The values in this table are calculated maximum zone-centre phonon frequency without LO shift and elastic constant C12 for 12 crystals of three elements, obtained with EAM as implemented in LAMMPS.

```
crystal	structure	max. phonon at Γ, no LO shift (cm⁻¹)	C12 (GPa)
TiTaNi4	F-43m	415.5	126.94
CoCuAg2	R3m	252.1	96.93
Al3CoNi	R3m	356.2	110.52
TiPtMo2	P4_2/mmc	464.0	124.08
FePdPt2	P4/mmm	219.3	226.26
CoNi2Cu2	R3m	300.1	103.13
NiCu6Pt	P4/mmm	287.1	128.31
Fe3Pd2Pt	P4/mmm	241.5	114.03
TiTaCo6	P4/mmm	324.5	166.87
Co2Ni3Pd	P3m1	306.0	126.58
Fe3Ni4Pt	P4/mmm	302.0	63.98
Fe2CoNi2	I4/mmm	289.9	50.42
```

At 226.26 GPa, the elastic constant C12 of FePdPt2 is the highest in the table. The lowest is that of Fe2CoNi2, at 50.42 GPa. Within this table, the elastic constant C12 does not follow the maximum zone-centre phonon frequency without LO shift in any clear way.